## Point defects in crystals that contain gold: calculated density of states near the Fermi level, change in volume per atom and distance to the site's neighbours

We calculated density of states near the Fermi level, change in volume per atom and distance to the site's neighbours for 10 point defects in crystals that contain gold. The method was PBE, and the program was the unnamed code.

```json
[
  {"crystal": "Li2AuP", "crystal structure": "P6_3/mmc", "defect": "25% Mg", "DOS within 0.4 eV of the Fermi level (states/eV per atom)": 0.139, "change in volume (%)": 1.4, "mean distance to neighbours (Å)": 2.583},
  {"crystal": "Cu5AuSn2", "crystal structure": "Amm2", "defect": "12.5% Pb", "DOS within 0.4 eV of the Fermi level (states/eV per atom)": 0.285, "change in volume (%)": 1.1, "mean distance to neighbours (Å)": 2.928},
  {"crystal": "Au4Ru", "crystal structure": "R-3m", "defect": "25% Pt, +1.5% biaxial strain in the (0001) plane", "DOS within 0.4 eV of the Fermi level (states/eV per atom)": 0.674, "change in volume (%)": 0.2, "mean distance to neighbours (Å)": 2.873},
  {"crystal": "Zr3HfIn6Au6", "crystal structure": "I-42m", "defect": "8.33% Sn", "DOS within 0.4 eV of the Fermi level (states/eV per atom)": 0.605, "change in volume (%)": 0.1, "mean distance to neighbours (Å)": 3.108},
  {"crystal": "MgAlAu2", "crystal structure": "P6_3/mmc", "defect": "Zn-doped, cell of 32 atoms", "DOS within 0.4 eV of the Fermi level (states/eV per atom)": 0.232, "change in volume (%)": 0.1, "mean distance to neighbours (Å)": 2.687},
  {"crystal": "MnAu2", "crystal structure": "I4/mmm", "defect": "Ag-doped, cell of 27 atoms", "DOS within 0.4 eV of the Fermi level (states/eV per atom)": 0.355, "change in volume (%)": 0.0, "mean distance to neighbours (Å)": 2.850},
  {"crystal": "AgAu7", "crystal structure": "Fm-3m", "defect": "Pd-doped, cell of 32 atoms", "DOS within 0.4 eV of the Fermi level (states/eV per atom)": 0.290, "change in volume (%)": -0.6, "mean distance to neighbours (Å)": 2.912},
  {"crystal": "NaAu2", "crystal structure": "cubic Laves", "defect": "Cd-doped, cell of 24 atoms", "DOS within 0.4 eV of the Fermi level (states/eV per atom)": 0.259, "change in volume (%)": -0.6, "mean distance to neighbours (Å)": 3.315},
  {"crystal": "Cu8Ag3AuSn4", "crystal structure": "Cm", "defect": "Li-doped, cell of 32 atoms", "DOS within 0.4 eV of the Fermi level (states/eV per atom)": 0.296, "change in volume (%)": -1.0, "mean distance to neighbours (Å)": 2.806},
  {"crystal": "YAuGe", "crystal structure": "P6_3mc", "defect": "Zr-doped, cell of 24 atoms", "DOS within 0.4 eV of the Fermi level (states/eV per atom)": 0.292, "change in volume (%)": -1.4, "mean distance to neighbours (Å)": 3.202}
]
```

Between the density of states near the Fermi level and the distance to the site's neighbours, this table shows no clear connection. The density of states near the Fermi level ranges from 0.139 states/eV per atom for Li2AuP with 25% Mg to 0.674 states/eV per atom for Au4Ru with 25% Pt.